## Reading a table of volume per atom and formation energy for crystals that contain bismuth

We calculated the volume per atom and formation energy of 18 crystals that contain bismuth with PBEsol, running the calculations in the unnamed plane-wave code. The table gathers the results.

```json
[
  {"crystal": "NaLiBi2O6", "structure": "R32", "volume per atom (Å³)": 12.71, "formation energy (eV/atom)": -1.17},
  {"crystal": "ScBiS2", "structure": "C2/c", "volume per atom (Å³)": 23.90, "formation energy (eV/atom)": -1.29},
  {"crystal": "MgAuBi", "structure": "P4/nmm", "volume per atom (Å³)": 23.53, "formation energy (eV/atom)": -0.23},
  {"crystal": "NbBiSe4", "structure": "Cmmm", "volume per atom (Å³)": 27.46, "formation energy (eV/atom)": -0.32},
  {"crystal": "Sn6BiAs3", "structure": "R-3m", "volume per atom (Å³)": 31.49, "formation energy (eV/atom)": 0.17},
  {"crystal": "Li2VBiO6", "structure": "R3", "volume per atom (Å³)": 11.03, "formation energy (eV/atom)": -1.77},
  {"crystal": "NaScBi2Sb2", "structure": "Pm", "volume per atom (Å³)": 26.68, "formation energy (eV/atom)": -0.34},
  {"crystal": "Bi8Te3SeO8", "structure": "C2/m", "volume per atom (Å³)": 19.48, "formation energy (eV/atom)": -0.96},
  {"crystal": "Pb2BiAsO6", "structure": "P4/mmm", "volume per atom (Å³)": 14.27, "formation energy (eV/atom)": -0.98},
  {"crystal": "Pb2Bi2Te5", "structure": "Cm", "volume per atom (Å³)": 34.84, "formation energy (eV/atom)": -0.22},
  {"crystal": "Ba2Na4SrCaBi4", "structure": "C2/m", "volume per atom (Å³)": 32.94, "formation energy (eV/atom)": -0.72},
  {"crystal": "Ga4BiSbAsP", "structure": "Cm", "volume per atom (Å³)": 25.55, "formation energy (eV/atom)": -0.12},
  {"crystal": "LiTi2BiO6", "structure": "R3", "volume per atom (Å³)": 11.29, "formation energy (eV/atom)": -2.51},
  {"crystal": "Li2BiAsO6", "structure": "R3", "volume per atom (Å³)": 10.99, "formation energy (eV/atom)": -1.44},
  {"crystal": "Ga4In4Bi3SbAs4", "structure": "R3m", "volume per atom (Å³)": 29.49, "formation energy (eV/atom)": -0.08},
  {"crystal": "LuAl2BiO6", "structure": "P4/mmm", "volume per atom (Å³)": 10.17, "formation energy (eV/atom)": -2.63},
  {"crystal": "Li2BiPO6", "structure": "R3", "volume per atom (Å³)": 10.27, "formation energy (eV/atom)": -1.68},
  {"crystal": "TiAlBi2O6", "structure": "R-3", "volume per atom (Å³)": 11.43, "formation energy (eV/atom)": -2.11}
]
```

A crystal with a higher formation energy will, more often than not, also have a larger volume per atom. Not every pair follows this rule. Ga4BiSbAsP has a higher formation energy than Ba2Na4SrCaBi4 (-0.12 eV/atom against -0.72 eV/atom), yet its volume per atom is smaller: 25.55 Å³ against 32.94 Å³. Judging by formation energy alone, you might expect the trend to hold for Li2BiAsO6 and TiAlBi2O6, since Li2BiAsO6 has the higher formation energy (-1.44 eV/atom against -2.11 eV/atom). It does not hold here either: the volume per atom of Li2BiAsO6, 10.99 Å³, is smaller than the 11.43 Å³ found for TiAlBi2O6. Of all the crystals listed, Pb2Bi2Te5 has the largest volume per atom and LuAl2BiO6 the smallest volume per atom, with 34.84 Å³ and 10.17 Å³.